The data cover 8 crystals of space group I-42m that contain tellurium. Their lattice parameter a and minimum direct gap were computed in VASP 6.6.1 at the PBE level.

```
crystal     a (Å)  minimum direct gap (eV)
CdCu2SiTe4   6.21                     0.29
TiCdCu2Te4   6.21                     0.42
Li3PTe4      6.55                     1.03
Li3SbTe4     6.55                     0.81
Li3AsTe4     6.57                     0.68
NaMn2InTe4   6.63                     1.44
Rb3NbTe4     7.88                     1.51
K2TiHgTe4    8.86                     1.24
```

Consider the series Li3PTe4 6.55 Å, Li3AsTe4 6.57 Å, Li3SbTe4 6.55 Å. One element moves down its group, but the lattice parameter a shows no steady trend. In most cases, the crystal with the larger minimum direct gap also has the larger lattice parameter a. Some pairs break this pattern. Against the trend, the lattice parameter a of Li3PTe4 is smaller than that of Li3AsTe4, at 6.55 Å against 6.57 Å. This holds although the minimum direct gap of Li3PTe4 is larger, at 1.03 eV against 0.68 eV.